For 6 crystals of three elements we compute the maximum atomic spin moment and mean nearest-neighbour distance with SCAN in GPAW 26.7.0. The table gives the values. The mean atomic mass does not come from the calculations. It follows from the formula.

| crystal | structure | max. spin moment of an atom (μB) | mean atomic mass (u) | mean nearest-neighbour distance (Å) |
|---|---|---|---|---|
| LiNiO2 | R-3m | 1.04 | 24 | 1.995 |
| Fe6SiGe2 | P-62m | 2.54 | 56 | 2.364 |
| Fe6SiSn2 | P-62m | 2.53 | 67 | 2.400 |
| ZnCr2Se4 | spinel | 2.83 | 69 | 2.469 |
| Cr2CdSe4 | spinel | 2.86 | 76 | 2.555 |
| CeZnCu | Imm2 | 0.49 | 90 | 2.692 |

In this table the maximum atomic spin moment and the mean nearest-neighbour distance show no clear relation.